### Computed volume per atom and bulk modulus of crystals that contain germanium

Calculations with PBE in VASP 6.6.1 supplied the volume per atom and bulk modulus of the 6 crystals that contain germanium shown in the table.

```json
[
  {"crystal": "Ge5C3 (P-43m)", "volume per atom (Å³)": 14.792, "bulk modulus (GPa)": 121.7},
  {"crystal": "Ge3C (P-4m2)", "volume per atom (Å³)": 17.511, "bulk modulus (GPa)": 89.9},
  {"crystal": "ZnGeO3 (R-3)", "volume per atom (Å³)": 10.348, "bulk modulus (GPa)": 162.7},
  {"crystal": "CoIrSiGe (P2_1)", "volume per atom (Å³)": 13.066, "bulk modulus (GPa)": 167.9},
  {"crystal": "NiRuSiGe (P2_1)", "volume per atom (Å³)": 13.054, "bulk modulus (GPa)": 176.6},
  {"crystal": "GeSiC2 (P-4m2)", "volume per atom (Å³)": 11.320, "bulk modulus (GPa)": 192.2}
]
```

A higher bulk modulus tends to go with a smaller volume per atom, although not in every case. One departure from the trend concerns NiRuSiGe and ZnGeO3. The bulk modulus is 176.6 GPa for NiRuSiGe and 162.7 GPa for ZnGeO3, while the volume per atom is 13.054 Å³ and 10.348 Å³ respectively, so the volume per atom of NiRuSiGe is larger. Of the entries, 3 contain carbon. Their volume per atom averages 14.541 Å³, against 12.156 Å³ for the others.